### Computed change in volume per atom, distance to the site's neighbours and substitution energy for a set of point defects in crystals that contain aluminium

For 7 point defects in crystals that contain aluminium, the change in volume per atom, distance to the site's neighbours and substitution energy were calculated with SevenNet-0+D3(BJ) in SevenNet 0.13.0. The values are given below.

```
crystal,crystal structure,defect,change in volume (%),mean distance to neighbours (Å),substitution energy (eV)
Al4GaSb5,Imm2,"S-doped, cell of 30 atoms",-2.995,2.363,-1.3
Al4GaP5,R3m,"Si-doped, cell of 30 atoms",0.818,2.408,1.7
Na7Al3O8,P-1,"Ga-doped, cell of 36 atoms",0.859,1.872,2.8
Al2AsP,P-4m2,"Te-doped, cell of 32 atoms",1.771,2.666,0.6
ScAlN2,C2/m,"S-doped, cell of 48 atoms",2.055,2.360,1.3
Al3GaO6,R3,"Sn-doped, cell of 40 atoms",3.122,2.074,5.4
MgAl2C2,P-3m1,"Pb-doped, cell of 30 atoms",4.291,2.284,4.3
```

The substitution energy ranges from −1.3 eV for S-doped Al4GaSb5 to 5.4 eV for Sn-doped Al3GaO6. The substitution energy and the distance to the site's neighbours tend to move in opposite directions. Against the tendency, the distance to the site's neighbours of Si-doped Al4GaP5 is larger than that of S-doped Al4GaSb5 (2.408 Å against 2.363 Å), although Si-doped Al4GaP5 has the higher substitution energy (1.7 eV against −1.3 eV). All defects were taken as neutral. Their energies refer to atoms exchanged with the pure elements.